# Crystals of space group Amm2: refractive index at 589 nm, refractive index at 193 nm and extinction coefficient at 193 nm

This table lists the refractive index at 589 nm, refractive index at 193 nm and extinction coefficient at 193 nm of 6 crystals of space group Amm2. All values were calculated with r2SCAN (shifted to the G0W0@r2SCAN gap) in VASP 6.6.1.

| crystal | refractive index at 589 nm | refractive index at 193 nm | extinction coefficient at 193 nm |
|---|---|---|---|
| Mg4GaInAg2S8 | 2.208 | 2.636 | 0.99 |
| VTlF8 | 1.702 | 2.415 | 0.77 |
| Li8GeSnO8 | 1.645 | 1.995 | 0.17 |
| NbTlF8 | 1.628 | 1.920 | 0.17 |
| TaTlF8 | 1.603 | 1.847 | 0.17 |
| TlSbF8 | 1.526 | 1.733 | 0.15 |

Mg4GaInAg2S8 has the highest refractive index at 193 nm in the table, at 2.636. The lowest refractive index at 193 nm belongs to TlSbF8, at 1.733. If you rank the crystals by refractive index at 589 nm and then by refractive index at 193 nm, you get the same list twice. Take the series VTlF8 2.415, NbTlF8 1.920, TaTlF8 1.847. One element is replaced by the next one down its group each time, and each step lowers the refractive index at 193 nm.